Each row of the table is one of 10 point defects in crystals that contain tellurium. The columns hold maximum gap near the Fermi level, maximum shift of a host atom and outward shift of the neighbours, and these were computed in CP2K 2026.2 with LDA.

```
crystal     crystal structure                                                                          defect  max. gap near the Fermi level (eV)  max. shift of a host atom (Å)  mean outward shift of neighbours (Å)
CdTe                 wurtzite                                                    Te vacancy, cell of 35 atoms                                1.05                            1.4                                  -0.4
ScGe2SbTe5               P3m1                                             Sc-on-Sb antisite, cell of 36 atoms                                0.54                            0.2                                  -0.1
BiSbTe2S                   Cm                                      Te vacancy (site 1 of 4), cell of 29 atoms                                0.40                            0.5                                  -0.2
In2TeSe                Pmn2_1                                      In vacancy (site 1 of 4), cell of 31 atoms                                0.37                            1.6                                  -0.4
Ge2SnTe2Se               P3m1                                                    Sn vacancy, cell of 23 atoms                                0.36                            0.3                                   0.1
Ge3TeSeS                 P3m1                                                    Se vacancy, cell of 23 atoms                                0.35                            0.8                                  -0.2
Ge2As2Te5               P-3m1                                                    As vacancy, cell of 35 atoms                                0.31                            0.3                                   0.0
Sb2TeSeS                  R3m                                              Te-on-S antisite, cell of 35 atoms                                0.31                            0.2                                   0.1
Zn2HgTe2Se                 Cm  Hg-on-Se antisite, +4.5% biaxial strain in the (10-10) plane, cell of 24 atoms                                0.23                            0.4                                   0.1
Ge4Sb2Te7                R-3m                                      Ge vacancy (site 2 of 2), cell of 51 atoms                                0.23                            0.3                                   0.0
```

For most crystals here, the maximum gap near the Fermi level and the outward shift of the neighbours change in opposite directions. A larger maximum gap near the Fermi level usually comes with a smaller outward shift of the neighbours. Not every pair fits. Compare the Sn vacancy in Ge2SnTe2Se (maximum gap near the Fermi level 0.36 eV, outward shift of the neighbours 0.1 Å) with the As vacancy in Ge2As2Te5 (maximum gap near the Fermi level 0.31 eV, outward shift of the neighbours 0.0 Å). The maximum gap near the Fermi level is larger for the Sn vacancy in Ge2SnTe2Se, and yet the outward shift of the neighbours is larger.